## Values of minimum direct gap, ionisation energy and electron affinity in a set of films with (001) faces

For 13 films with (001) faces, the minimum direct gap, ionisation energy and electron affinity were calculated with HSEsol using VASP, and the results are collected below. Crystal structures were taken from earlier PBEsol relaxations.

```
crystal        crystal structure                     film  minimum direct gap (eV)  ionisation energy (eV)  electron affinity (eV)
LiCl(001)              rock salt                   12.7 Å                     7.13                    8.05                   0.957
BeO(001)                P4_2/mnm                    9.4 Å                     7.00                    8.27                   1.278
SnF2(001)             P2_12_12_1                   12.3 Å                     5.07                    6.39                   1.995
PbF2(001)             P2_12_12_1                   12.1 Å                     5.60                    7.45                   2.030
HfTiO4(001)                 P2/c                    7.6 Å                     3.81                    7.11                   3.301
TaAlO4(001)                    –   10 Å, O at the surface                     4.48                    8.01                   3.521
TiO2(001)               P4_2/mnm                    7.4 Å                     3.12                    6.72                   3.711
ZnO(001)               rock salt                    4.3 Å                     3.77                    6.25                   3.882
Mg4Sb2O(001)              I4/mmm                   21.6 Å                     0.86                    4.62                   4.357
RhAsTe(001)                P2_13                   15.4 Å                     0.73                    5.26                   4.698
Sr3Cd2S5(001)                  –  15 Å, Cd at the surface                     1.89                    6.54                   5.342
SnO2(001)                 rutile                    8.0 Å                     2.17                    7.75                   5.609
Sr3Zn2S5(001)                  –  15 Å, Zn at the surface                     1.51                    6.97                   5.977
```

Across the table, a larger minimum direct gap generally occurs with a smaller electron affinity. SnO2(001) runs against this trend: its minimum direct gap is larger than that of Mg4Sb2O(001) (2.17 eV against 0.86 eV), yet its electron affinity is larger (5.609 eV against 4.357 eV). LiCl(001) sits at the bottom of the electron affinity range with 0.957 eV, and Sr3Zn2S5(001) at the top with 5.977 eV.